Calculated values for sheets that contain antimony: layer spacing and band gap

The table that follows gives calculated values of layer spacing and band gap for 20 sheets that contain antimony. All calculations were run in the unnamed plane-wave code with PBE+D3(BJ).

```
crystal,form,layer spacing (Å),band gap (eV)
Bi2Sb2Te3Se3,3 layers,9.796,0.279
GaSbTeSe2,3 layers,9.426,0.000
Sb4Te2SeS3,2 layers,9.520,0.416
MgSbSe3,3 layers,6.749,0.934
BiSb3Te3Se3,2 layers,9.787,0.365
Bi2Sb2Te5Se,3 layers,10.027,0.312
Sb2Se3,2 layers,5.963,0.756
BiSbSe3,"parallel, Se over a deeper Se",9.474,0.376
Bi2Sb4Te9,2 layers,10.095,0.457
Bi4Sb2Te9,2 layers,10.141,0.497
InBi4SbTe9,2 layers,10.087,0.354
Sb4Te3S3,3 layers,9.702,0.000
BiSb3Te5S,2 layers,6.150,0.440
ScSbTeSe2,2 layers,9.623,0.000
Sb2S3,3 layers,5.612,1.223
BiSb3Te4Se2,2 layers,9.894,0.420
Bi2Sb4Te7Se2,2 layers,9.977,0.409
Sb4Te3Se3,3 layers,9.728,0.230
Bi2Sb2Te5S,3 layers,10.016,0.318
CdPtSb3,3 layers,8.194,0.000
```

The layer spacing ranges from 5.612 Å for Sb2S3 to 10.141 Å for Bi4Sb2Te9. The band gap gives little indication of the layer spacing here. The 15 crystals that contain tellurium have a mean layer spacing of 9.598 Å, compared with 7.198 Å for the rest.